Crystals of space group P4mm: lattice parameter a and effective electron mass

Values of lattice parameter a and effective electron mass for 7 crystals of space group P4mm follow. They were calculated with rVV10 in the unnamed plane-wave code.

```
crystal      a (Å)  electron mass (mₑ)
ZnSnO2      3.9196                0.34
MgSnO2      3.9001                0.53
Ca2GeSnF8   4.2267                0.72
Ba2GeSnF8   4.3661                0.67
HfTi2Ge3O9  3.8566                0.43
Sr2GeSnF8   4.2794                0.72
GeSn3O4     3.8338                0.29
```

The lattice parameter a is largest for Ba2GeSnF8 (4.3661 Å) and smallest for GeSn3O4 (3.8338 Å). On the whole, the lattice parameter a is larger where the effective electron mass is larger. The trend does not hold for Ca2GeSnF8 and Ba2GeSnF8. Ca2GeSnF8 has the larger effective electron mass, 0.72 mₑ against 0.67 mₑ, but its lattice parameter a is smaller, 4.2267 Å against 4.3661 Å.